Lattice parameter a, formation energy and density of states near the Fermi level of crystals of space group P4/nmm that contain arsenic

Here we turn to 10 crystals of space group P4/nmm that contain arsenic, whose lattice parameter a, formation energy and density of states near the Fermi level were calculated with r2SCAN. All calculations were made in the unnamed code, and the table below sets out the results.

| crystal | a (Å) | formation energy (eV/atom) | DOS within 0.2 eV of the Fermi level (states/eV per atom) |
|---|---|---|---|
| MoSiAs | 3.4553 | -0.2550 | 0.5 |
| WSiAs | 3.4752 | -0.0505 | 0.5 |
| TaSiAs | 3.5006 | -0.5493 | 0.2 |
| NbSiAs | 3.5031 | -0.6507 | 0.2 |
| CrWAsO | 3.8267 | -0.8531 | 0.3 |
| NaFeAs | 3.8835 | -0.1789 | 0.5 |
| LaFeAsO | 3.9934 | -1.8410 | 0.5 |
| ThAs2 | 4.1063 | -1.2220 | 0.3 |
| LaFeAsSe | 4.1191 | -0.8769 | 0.6 |
| ThAsTe | 4.3376 | -1.3650 | 0.3 |

Of all the crystals in the table, ThAsTe has the largest lattice parameter a, 4.3376 Å, and MoSiAs the smallest, 3.4553 Å. A larger lattice parameter a mostly goes together with a lower formation energy in this table, although some crystals depart from this. NaFeAs is an exception: its lattice parameter a is larger than that of TaSiAs (3.8835 Å against 3.5006 Å), yet its formation energy is higher, -0.1789 eV/atom against -0.5493 eV/atom. The 4 crystals that contain silicon have a mean lattice parameter a of 3.4836 Å, the others one of 4.0444 Å.